The following table gives calculated values of Fermi velocity and density of states near the Fermi level for 15 crystals of space group Pmmm. The calculations were carried out in FLEUR MaX-R8.1 at the PBEsol level. The geometries entering the calculations had been obtained earlier by relaxation with r2SCAN. The mean atomic mass in the table is not a result of the calculations but follows directly from the chemical formula.

| crystal | mean Fermi velocity (×10⁵ m/s) | mean atomic mass (u) | DOS within 0.2 eV of the Fermi level (states/eV per atom) |
|---|---|---|---|
| CoPdPtRu | 2.9 | 115.4 | 1.532 |
| FeCoPdPt | 3.5 | 104.1 | 0.820 |
| RhIrWMo | 6.9 | 143.7 | 0.502 |
| NbCoIrRu | 3.9 | 111.3 | 0.897 |
| ZrTiSiGe | 3.5 | 60.0 | 0.537 |
| CoCuAgSn | 3.6 | 87.3 | 0.657 |
| PtIrWMo | 4.8 | 166.8 | 0.609 |
| CoIrRuW | 4.7 | 134.0 | 0.529 |
| NiCuPdSn | 5.7 | 86.8 | 0.447 |
| Ti2SiGe | 3.6 | 49.1 | 0.608 |
| MnCoPdPt | 2.8 | 103.8 | 1.227 |
| AlCuAgPt | 7.2 | 98.4 | 0.365 |
| TiVSi2 | 3.8 | 38.7 | 0.710 |
| CoPdPtW | 2.3 | 136.1 | 1.479 |
| IrRuWMo | 6.0 | 143.3 | 0.779 |

The density of states near the Fermi level and the Fermi velocity broadly move in opposite directions, so that crystals whose density of states near the Fermi level is higher usually have a lower Fermi velocity. One pair that departs from this trend is IrRuWMo and ZrTiSiGe. Although the density of states near the Fermi level of IrRuWMo is higher (0.779 states/eV per atom compared with 0.537 states/eV per atom), its Fermi velocity of 6.0 ×10⁵ m/s is higher than the 3.5 ×10⁵ m/s found for ZrTiSiGe.